# Computed distance to the site's neighbours and change in volume per atom for point defects in crystals that contain selenium

Below are 17 point defects in crystals that contain selenium with their distance to the site's neighbours and change in volume per atom. All values were calculated with MACE-MPA-0 using MACE.

| crystal | crystal structure | defect | mean distance to neighbours (Å) | change in volume (%) |
|---|---|---|---|---|
| Pb2SeS | P4/nmm | Cl-doped, cell of 32 atoms | 3.17 | 0.97 |
| MgZn6Te2Se5 | R3m | Sb-doped, cell of 42 atoms | 2.98 | 0.36 |
| Li4PbSe2I2 | P4/mmm | Br-doped, cell of 36 atoms | 2.95 | -1.09 |
| GaInSe2 | P4/mmm | Sb-doped, cell of 32 atoms | 2.93 | 0.00 |
| Cd2SeS | R3m | Br-doped, +0.5% biaxial strain in the (0001) plane, cell of 28 atoms | 2.92 | 1.33 |
| KSbSe2 | P2/c | Br-doped, cell of 32 atoms | 2.90 | -0.31 |
| Mg4Se3S | Pm-3m | Sb-doped, cell of 32 atoms | 2.85 | 3.26 |
| Cd4Te2SeS | R3m | Sb-doped, cell of 32 atoms | 2.79 | 0.00 |
| Hg2SeS | P3m1 | Sb-doped, cell of 32 atoms | 2.79 | 1.89 |
| HgPt2Se3 | P-3m1 | 12.5% Au | 2.69 | -0.38 |
| Cu2ZnSnSe4 | I-4 | Cd-doped, cell of 32 atoms | 2.65 | -0.02 |
| Cd5Te4Se | Cm | S-doped, cell of 30 atoms | 2.62 | -2.38 |
| NiSe | NiAs type | Al-doped, cell of 32 atoms | 2.59 | 1.33 |
| GaCuSe2 | I-42d | 12.5% Mg | 2.58 | 1.52 |
| Cr2CdSe4 | spinel | Fe-doped, cell of 28 atoms | 2.48 | -2.36 |
| ZnHg6Te6Se | R3m | 5.56% P | 2.45 | -1.82 |
| Zn2SeS | Pmn2_1 | 12.5% As | 2.40 | 1.34 |

At 3.17 Å, the distance to the site's neighbours of Cl-doped Pb2SeS is the largest distance to the site's neighbours here. The smallest distance to the site's neighbours is that of Zn2SeS with 12.5% As, at 2.40 Å. The distance to the site's neighbours doesn't follow the change in volume per atom in any obvious pattern across this table.